# The density and Young's modulus of crystals of three elements

Here we collect the density and Young's modulus of 13 crystals of three elements. Every value was calculated with PBEsol, using the unnamed plane-wave code.

| crystal | density (g/cm³) | Young's modulus (GPa) |
|---|---|---|
| Mg2AlIn (P2/m) | 3.74 | 57 |
| Ga6SbP5 (P3m1) | 4.50 | 107 |
| LaSbO3 (R3m) | 5.02 | 39 |
| LuYF6 (P2/m) | 5.57 | 113 |
| Zn3CdO4 (Amm2) | 5.80 | 75 |
| Cd2SnS3 (P-3m1) | 5.80 | 82 |
| Al4Ni3Ru (Im-3m) | 6.59 | 208 |
| Mo2SiC (Pmm2) | 7.64 | 254 |
| AlGa8Ni6 (R-3) | 7.69 | 196 |
| Al2WMo5 (P-4m2) | 9.97 | 341 |
| VPdPt (Pmmm) | 13.94 | 294 |
| ThOs2Ge2 (I4/mmm) | 13.96 | 208 |
| Ta2WN3 (P-62m) | 14.71 | 377 |

Looking down the Young's modulus column, the largest value belongs to Ta2WN3 (377 GPa) and the smallest to LaSbO3 (39 GPa). The density and the Young's modulus mostly go up together in this table: a higher density usually comes with a higher Young's modulus. Not every crystal fits, though. Zn3CdO4 has a higher density than Ga6SbP5 (5.80 g/cm³ against 4.50 g/cm³), yet a lower Young's modulus (75 GPa against 107 GPa). ThOs2Ge2 and Al2WMo5 also go against the trend: ThOs2Ge2 has the higher density (13.96 g/cm³ against 9.97 g/cm³), yet its Young's modulus of 208 GPa is lower than the 341 GPa of Al2WMo5.